### A survey of films that contain arsenic: computed net spin moment per atom and density of states near the Fermi level

The following table reports calculated values of the net spin moment per atom and density of states near the Fermi level for 16 films that contain arsenic, obtained at the PBE level in GPAW.

```
crystal              crystal structure                     film  net moment per atom (μB)  DOS within 0.2 eV of the Fermi level (states/eV per atom)
CoRhAs(010)                       Pnma                    5.7 Å                      0.32                                                      1.023
Na2Fe2SnAs(100)                      –   8 Å, Sn at the surface                      0.60                                                      0.874
SrFe2As2(100)                   I4/mmm                    6.0 Å                      0.88                                                      0.873
Nb3Mn3Sn2As4(10-10)                  –   9 Å, Sn at the surface                      0.83                                                      0.838
Ga2FeCo3As2(001)                     –   9 Å, Fe at the surface                      0.36                                                      0.806
Fe3Sb4As2(010)                       –  10 Å, As at the surface                      0.50                                                      0.782
MnNiAs2(11-20)                       –   7 Å, Mn at the surface                      0.58                                                      0.725
BaMnCoAs2(100)                   I-4m2                    6.0 Å                      0.74                                                      0.637
Cr2SbAs(11-20)                   P-6m2                    7.6 Å                      1.45                                                      0.631
LiFeAs(100)                     P4/nmm                    7.6 Å                      0.57                                                      0.615
MnCuAs(010)                       Pnma                    7.4 Å                      1.21                                                      0.608
YMnAs2(100)                     P4/nmm                    7.7 Å                      0.55                                                      0.580
NaLiFe2As2(100)                      –   8 Å, Na at the surface                      0.45                                                      0.534
SrCoNiAs2(100)                   I-4m2                    6.0 Å                      0.00                                                      0.514
CoAs(001)                         Pnma                   11.7 Å                      0.00                                                      0.492
MnNiAs(110)               half-Heusler                   10.0 Å                      1.33                                                      0.382
```

- Of the crystals in the table, CoRhAs(010) has the highest density of states near the Fermi level, at 1.023 states/eV per atom, while MnNiAs(110) has the lowest, at 0.382 states/eV per atom.
- Within this table, the net spin moment per atom and the density of states near the Fermi level show no clear relation to each other.
- Those 3 crystals in the table that contain nickel show a mean density of states near the Fermi level of 0.540 states/eV per atom, the rest one of 0.715 states/eV per atom.